### Calculated band gaps, crystals of space group Cc

This table holds band gaps of 7 crystals of space group Cc. None of it is measured. I calculated everything with r2SCANh in VASP. The geometries come from an earlier PBE relaxation. The mean atomic mass column comes straight from the formula.

| crystal | band gap (eV) | mean atomic mass (u) |
|---|---|---|
| NbAsO5 | 3.20 | 35.40 |
| GeCO4 | 4.90 | 24.77 |
| GeSe4C | 2.02 | 66.75 |
| GeTe4C | 0.91 | 99.17 |
| NbSbO5 | 3.38 | 42.09 |
| ScAl3N4 | 4.94 | 22.74 |
| NbBiO5 | 1.63 | 54.55 |

The mean atomic mass and the band gap tend to move in opposite directions here. Compare GeSe4C and NbBiO5. The mean atomic mass of GeSe4C is higher (66.75 u against 54.55 u), but its band gap, 2.02 eV, is larger than that of NbBiO5, 1.63 eV. Of all entries, ScAl3N4 has the largest band gap (4.94 eV) and GeTe4C the smallest (0.91 eV). In the series NbAsO5 3.20 eV, NbSbO5 3.38 eV, NbBiO5 1.63 eV, one element steps down its group, but the band gap does not move in one direction.